Debye temperature and shear modulus of selected crystals of space group R-3c

The table lists the Debye temperature and shear modulus of 15 crystals of space group R-3c, calculated at the PET-OMAD-S level with UPET 0.3.1.

| crystal | elastic Debye temperature (K) | shear modulus (GPa) |
|---|---|---|
| La2O3 | 260.1 | 25 |
| GaBO3 | 742.5 | 104 |
| LuBSe3 | 222.9 | 22 |
| TaAgO3 | 407.4 | 73 |
| Ti2O3 | 523.0 | 53 |
| Y2Se3 | 228.8 | 21 |
| Al2O3 | 1002.4 | 153 |
| MgCO3 | 769.3 | 72 |
| ScBO3 | 729.7 | 77 |
| Pd2PtBi3 | 175.5 | 28 |
| In2O3 | 420.5 | 63 |
| AlBO3 | 1007.5 | 133 |
| AlF3 | 620.9 | 58 |
| InBO3 | 557.7 | 74 |
| NaNO3 | 371.3 | 15 |

With some exceptions, the crystals with a higher Debye temperature also show a higher shear modulus. One departure from the trend concerns NaNO3 and Pd2PtBi3: the Debye temperature of NaNO3 is higher (371.3 K versus 175.5 K), yet its shear modulus (15 GPa) is lower than that of Pd2PtBi3 (28 GPa). For the 3 entries that contain aluminium, the mean shear modulus amounts to 115 GPa, as against 52 GPa for the rest. The highest shear modulus in the table, 153 GPa, belongs to Al2O3, and the lowest, 15 GPa, to NaNO3.